For 9 crystals that contain cadmium, the formation energy, density of states near the Fermi level, volume per atom and density were calculated with PBE using VASP, and the table gives the results.

```
crystal,formation energy (eV/atom),DOS within 0.2 eV of the Fermi level (states/eV per atom),volume per atom (Å³),density (g/cm³)
Mn6GaCdC2 (P4/mmm),-0.0725,0.82,11.76,7.562
Cd3CoAgPd3 (P4mm),-0.0136,0.67,17.13,9.977
Cd2AgAuBi2 (R3m),-0.0287,0.37,26.47,9.907
Cd5Te4Se (C2/m),-0.3150,0.32,27.92,6.847
Cd2PCl (R-3m),-0.3379,0.18,23.14,5.226
CdPbSe2 (P4/mmm),-0.4763,0.17,26.99,7.346
Al5Cd (P2/m),0.0768,0.39,17.74,3.858
BaAlCdSi2 (P3m1),-0.1180,0.47,26.09,4.237
CdCuO2 (R3m),-0.6202,0.81,14.23,6.069
```

In most pairs, the crystal with the higher density of states near the Fermi level has the smaller volume per atom. The tendency fails for Cd2AgAuBi2 and Cd2PCl. Although Cd2AgAuBi2 has the higher density of states near the Fermi level, 0.37 states/eV per atom against 0.18 states/eV per atom, its volume per atom of 26.47 Å³ is larger than the 23.14 Å³ of Cd2PCl. The volume per atom ranges from 11.76 Å³ for Mn6GaCdC2 to 27.92 Å³ for Cd5Te4Se.